# Calculated densities of states near the Fermi level of crystals that contain aluminium

For 16 crystals that contain aluminium, the densities of states near the Fermi level were calculated with TPSS in VASP 6.6.1 and are given in the table. Relaxation of the structures was done first, with PBE. No calculation lies behind the mean atomic mass. The formula fixes it.

```
crystal     structure  DOS within 0.2 eV of the Fermi level (states/eV per atom)  mean atomic mass (u)
TiAl2            Fddd                                                      1.187                    34
TiAl4Co          R-3m                                                      0.795                    36
TiAlP2          P-4m2                                                      0.710                    34
Al6CoNi2        P-3m1                                                      0.556                    38
Ti4AlInN2       P-6m2                                                      0.494                    45
Ti4AlInP2       P-6m2                                                      0.442                    49
Al2SbP           R-3m                                                      0.375                    52
Al2NiRu        P4/mmm                                                      0.344                    53
Al3Co2Ni        P-3m1                                                      0.340                    43
AlSb2P3         P-6m2                                                      0.309                    61
AlAg             P3m1                                                      0.283                    67
Al2Cu5Pt         R-3m                                                      0.269                    71
Al2NiCu        P4/mmm                                                      0.234                    44
Al3Pt2          P-3m1                                                      0.175                    94
AlGa3AsN3        P3m1                                                      0.157                    44
Al2B2Sb3As        R3m                                                      0.082                    64
```

- Density of states near the Fermi level ranges from 0.082 states/eV per atom for Al2B2Sb3As to 1.187 states/eV per atom for TiAl2.
- Crystals with a higher mean atomic mass mostly have a lower density of states near the Fermi level.
- AlSb2P3 goes against this: its mean atomic mass is higher than that of AlGa3AsN3 (61 u against 44 u), yet its density of states near the Fermi level is higher (0.309 states/eV per atom against 0.157 states/eV per atom).
- The trend fails for Al2NiRu and Al2NiCu as well: although Al2NiRu has the higher mean atomic mass of the two (53 u, compared with 44 u for Al2NiCu), its density of states near the Fermi level of 0.344 states/eV per atom is higher than the 0.234 states/eV per atom of Al2NiCu.

Some of these crystals exist only on paper. Calculations of this kind cannot tell which ones can be made.